# Band gaps of crystals of four elements

The band gaps given here for 17 crystals of four elements came from HSE06 calculations run in PySCF. Before these calculations, all structures were relaxed with PBE. The column of mean atomic mass was derived from the chemical formula alone and was not calculated.

```
crystal      structure  band gap (eV)  mean atomic mass (u)
In4Sb2AsP        P-42m            0.0                 101.1
Cd2Hg2Te3Se         Cm            0.2                 136.0
SnPbTeS           C2/m            0.5                 121.4
GaInAsP           Pmm2            0.6                  72.6
TlBiTeSe          C2/m            0.7                 155.0
Cd3HgSe3S           Pm            0.8                 100.8
TlBiSeS           C2/m            0.8                 131.1
Hg2Pb2Te3Se         Cm            1.1                 159.7
AlInCu2O4        P-3m1            1.5                  41.6
AlGa2BP4            Pm            1.5                  37.6
AlGaIn2P4        P-4m2            1.9                  56.3
BaPbTeSe           R3m            2.0                 137.8
CsSnI2Cl          Pmmm            2.4                 108.2
LaCuSO          P4/nmm            2.8                  62.6
CsPbI2Cl          Pmmm            3.1                 125.9
CsTlIBr         P4/mmm            3.4                 136.0
LaYBr3Cl3          P-6            4.6                  71.7
```

The band gap was largest for LaYBr3Cl3 and smallest for In4Sb2AsP, with values of 4.6 eV and 0.0 eV. Knowing the mean atomic mass of a crystal here gave no clear indication of its band gap. Averaged over the 3 crystals that contain chlorine, the band gap was 3.4 eV. For the remaining crystals the mean was 1.3 eV.